Crystals of space group Ibam that contain silicon: net spin moment per atom and lattice parameter a

The table lists the net spin moment per atom and lattice parameter a of 12 crystals of space group Ibam that contain silicon, calculated with PBE+U in VASP.

| crystal | net moment per atom (μB) | a (Å) |
|---|---|---|
| EuPd6Si6 | 0.54 | 8.081 |
| Gd2Pd3Si5 | 0.00 | 9.983 |
| Eu2Ag3Si5 | 1.40 | 10.450 |
| Gd2Ru3Si5 | 0.00 | 9.692 |
| Gd2Mo4Si5 | 1.29 | 8.052 |
| Eu2Cu3Si5 | 1.39 | 10.108 |
| Eu2Cu2PtSi5 | 1.40 | 10.090 |
| Gd2Ir3Si5 | 0.00 | 10.009 |
| Eu2Ru3Si3Ge2 | 0.00 | 10.044 |
| Gd2Co3Si5 | 1.46 | 9.552 |
| Gd2Rh3Si5 | 0.00 | 9.914 |
| Eu2Pt3Si5 | 0.00 | 10.101 |

No clear relation between the net spin moment per atom and the lattice parameter a can be seen in this table. Eu2Ag3Si5 has the largest lattice parameter a (10.450 Å) and Gd2Mo4Si5 the smallest (8.052 Å).